# Calculated surface energy and mean nearest-neighbour distance of films with (11-20) faces that contain oxygen

Listed: surface energy and mean nearest-neighbour distance of 11 films with (11-20) faces that contain oxygen, computed with CHGNet 0.3.0 in the chgnet package.

| crystal | crystal structure | film | surface energy (J/m²) | mean nearest-neighbour distance (Å) |
|---|---|---|---|---|
| RbLaO2(11-20) | R-3m | 3.8 Å | 0.43 | 2.3604 |
| CdO(11-20) | wurtzite | 7.3 Å | 0.57 | 2.1562 |
| CoPdO2(11-20) | R-3m | 8.6 Å | 0.61 | 1.9224 |
| MgAlGaO4(11-20) | R3m | 4.7 Å | 0.62 | 1.8404 |
| La2ZnNiO6(11-20) | R-3 | 8.2 Å | 0.66 | 1.9949 |
| CuScO2(11-20) | P6_3/mmc | 8.0 Å | 0.75 | 1.8852 |
| YAlO3(11-20) | R-3c | 8.0 Å | 0.98 | 1.9500 |
| MgZnO2(11-20) | P3m1 | 4.9 Å | 1.01 | 1.9355 |
| NaAlO2(11-20) | R-3m | 7.2 Å | 1.02 | 1.9770 |
| LiTaO3(11-20) | R3c | 7.7 Å | 1.04 | 1.9222 |
| MgSnO3(11-20) | R-3 | 10.7 Å | 1.17 | 2.0348 |

The surface energy and the mean nearest-neighbour distance vary independently of each other in this set, as far as can be seen. The largest mean nearest-neighbour distance is found for RbLaO2(11-20) (2.3604 Å), the smallest for MgAlGaO4(11-20) (1.8404 Å).